Band gaps of crystals that contain sulfur from calculation

For 8 crystals that contain sulfur I calculated the band gaps with WC, running the calculations in PySCF. The results are in the table that follows. All structures come from an earlier relaxation with PBE+D3(BJ). The column for mean atomic mass needs no calculation. It follows from the formula of each crystal.

```
crystal             mean atomic mass (u)  band gap (eV)
Nb2Sn2Se5S3 (P3m1)                    76          0.000
TaS2 (P6_3/mmc)                       82          0.000
TaS2 (R-3m)                           82          0.000
Hf5Se8S2 (P3m1)                      106          0.294
Hf5Se8S2 (P-3m1)                     106          0.308
PtSnS4 (P2/m)                         74          0.587
W4Se3S5 (P3m1)                        94          0.664
MoS2 (R3m)                            53          0.734
```

There is no clear tendency linking the band gaps and the mean atomic masses of these crystals. With WC, the calculated band gaps usually come out smaller than the measured values.